## Computed maximum atomic spin moment and maximum gap near the Fermi level for a set of point defects in crystals that contain zirconium

This memo collects calculated maximum atomic spin moment and maximum gap near the Fermi level for 7 point defects in crystals that contain zirconium. The calculations were run with r2SCAN in VASP.

| crystal | crystal structure | defect | max. spin moment of an atom (μB) | max. gap near the Fermi level (eV) |
|---|---|---|---|---|
| ZrHfO4 | Pban | Y-doped, cell of 24 atoms | 0.072 | 4.7 |
| Sr2ZrSnO6 | I4/m | 8.33% N | 0.553 | 3.5 |
| ZrO2 | Pca2_1 | 25% Cd | 0.499 | 3.3 |
| Sr2ZrTiO6 | I4/m | Sr vacancy, cell of 39 atoms | 0.101 | 3.1 |
| Zr3SiO8 | Cmmm | Zr vacancy (site 1 of 2), cell of 23 atoms | 0.757 | 2.1 |
| Ba2ZrTiO6 | Fm-3m | N-doped, cell of 40 atoms | 0.528 | 1.8 |
| Ba2ZrHfO6 | P4/mmm | V-doped, cell of 40 atoms | 0.980 | 1.3 |

At the upper end of the maximum gap near the Fermi level values is Y-doped ZrHfO4, with 4.7 eV. At the lower end is V-doped Ba2ZrHfO6, with 1.3 eV. The maximum atomic spin moment and the maximum gap near the Fermi level mostly move in opposite directions. A crystal with a larger maximum atomic spin moment usually has a smaller maximum gap near the Fermi level. Comparing Sr2ZrSnO6 with 8.33% N with the Sr vacancy in Sr2ZrTiO6 shows an exception. The maximum atomic spin moment of Sr2ZrSnO6 with 8.33% N is larger (0.553 μB against 0.101 μB), while its maximum gap near the Fermi level is larger (3.5 eV against 3.1 eV).